In SIESTA, with RPBE, the lattice parameter b, lattice parameter a and density were calculated for 6 crystals of space group Cmmm that contain aluminium, and the table reports the results. From the formula alone follows the mean atomic mass, which is therefore not a calculated quantity.

| crystal | b (Å) | mean atomic mass (u) | a (Å) | density (g/cm³) |
|---|---|---|---|---|
| TaAl2 | 12.403 | 78.30 | 3.95 | 7.945 |
| TiAl2 | 12.212 | 33.94 | 3.95 | 3.482 |
| Al2Mo | 12.161 | 49.97 | 4.12 | 5.381 |
| Al2W | 11.945 | 79.27 | 4.12 | 8.534 |
| TiTaAl6 | 8.628 | 48.84 | 5.46 | 5.047 |
| Sc3AlN4 | 8.939 | 27.23 | 6.27 | 4.110 |

Among these crystals, TaAl2 has the largest lattice parameter b, at 12.403 Å, while TiTaAl6 has the smallest, at 8.628 Å. Where the lattice parameter a is larger, the lattice parameter b is usually smaller. The tendency does not hold for Sc3AlN4 and TiTaAl6. Of the two, Sc3AlN4 has the larger lattice parameter a (6.27 Å against 5.46 Å), while its lattice parameter b is larger: 8.939 Å against 8.628 Å.